### Crystals of two elements: maximum atomic spin moment and formation energy

For 7 crystals of two elements, CP2K calculations at the LDA level give the maximum atomic spin moment and formation energy shown below. Mean atomic masses are fixed by the formulas and need no calculation.

```
crystal   structure  mean atomic mass (u)  max. spin moment of an atom (μB)  formation energy (eV/atom)
CoS          P4/nmm                    45                             0.212                     -0.6001
CoSi      CsCl type                    44                             0.437                     -0.4353
Al2Co         P-3m1                    38                             0.440                     -0.2249
MnSi2        I4/mmm                    37                             1.057                     -0.3360
FeSe2      P6_3/mmc                    71                             2.036                     -0.2353
MnAs      NiAs type                    65                             2.776                     -0.2469
MnZn3    Cu3Au type                    63                             2.802                     -0.0389
```

- As maximum atomic spin moment rises, formation energy mostly rises too.
- Compare MnAs with Al2Co. With 2.776 μB, MnAs has the larger maximum atomic spin moment (against 0.440 μB), yet its formation energy of -0.2469 eV/atom is lower than the -0.2249 eV/atom of Al2Co.
- The 3 crystals that contain cobalt have a mean formation energy of -0.4201 eV/atom. The others average -0.2143 eV/atom.
- Formation energy ranges from -0.6001 eV/atom for CoS to -0.0389 eV/atom for MnZn3.